**Point defects in crystals that contain chlorine: maximum shift of a host atom, maximum gap near the Fermi level and defect formation energy**

The table lists the maximum shift of a host atom, maximum gap near the Fermi level and defect formation energy of 10 point defects in crystals that contain chlorine, calculated with PBEsol in VASP 6.6.1.

| crystal | crystal structure | defect | max. shift of a host atom (Å) | max. gap near the Fermi level (eV) | defect formation energy (eV) |
|---|---|---|---|---|---|
| Cu3TeS3Cl | R3m | Cl vacancy, cell of 31 atoms | 0.3 | 0.622 | 2.21 |
| La2NCl3 | Ibam | Cl-on-N antisite, cell of 24 atoms | 0.6 | 2.800 | 2.23 |
| LaYCl6 | P-6 | H interstitial, cell of 25 atoms | 0.1 | 2.186 | 2.65 |
| K2PdCl4 | P4/mmm | Pd vacancy, cell of 27 atoms | 0.2 | 2.251 | 3.58 |
| BaCl2 | Pnma | Cl vacancy (3-fold site), cell of 23 atoms | 0.1 | 4.016 | 4.40 |
| CaCl2 | Pnnm | Cl interstitial, cell of 25 atoms | 0.7 | 3.871 | 4.62 |
| MgCdCl4 | – | Cd vacancy, sheet, cell of 23 atoms | 0.9 | 2.371 | 5.01 |
| BaClF | P4/nmm | Ba interstitial, cell of 25 atoms | 2.0 | 3.775 | 5.64 |
| Li3ClO | Pm-3m | O vacancy, cell of 39 atoms | 0.1 | 2.806 | 6.83 |
| BaSrCl4 | P4/mmm | Ba vacancy, cell of 23 atoms | 0.1 | 4.938 | 10.27 |

The Ba vacancy in BaSrCl4 has the highest defect formation energy in the table, 10.27 eV, and the Cl vacancy in Cu3TeS3Cl has the lowest defect formation energy, 2.21 eV. Compared pair by pair, the crystal whose defect formation energy is higher usually has the larger maximum gap near the Fermi level too. The O vacancy in Li3ClO and the Cl vacancy in BaCl2 go against this tendency. The O vacancy in Li3ClO has the higher defect formation energy (6.83 eV against 4.40 eV), yet its maximum gap near the Fermi level is smaller: 2.806 eV against 4.016 eV. The defect formation energy hardly separates the Cl vacancy in Cu3TeS3Cl (2.21 eV) from the Cl-on-N antisite in La2NCl3 (2.23 eV). Their maximum gaps near the Fermi level, 0.622 eV and 2.800 eV, are clearly apart. The 3 crystals that contain barium have a mean defect formation energy of 6.77 eV, the others a mean of 3.88 eV. The defects carry no charge. Atoms removed or added are exchanged with the pure elements.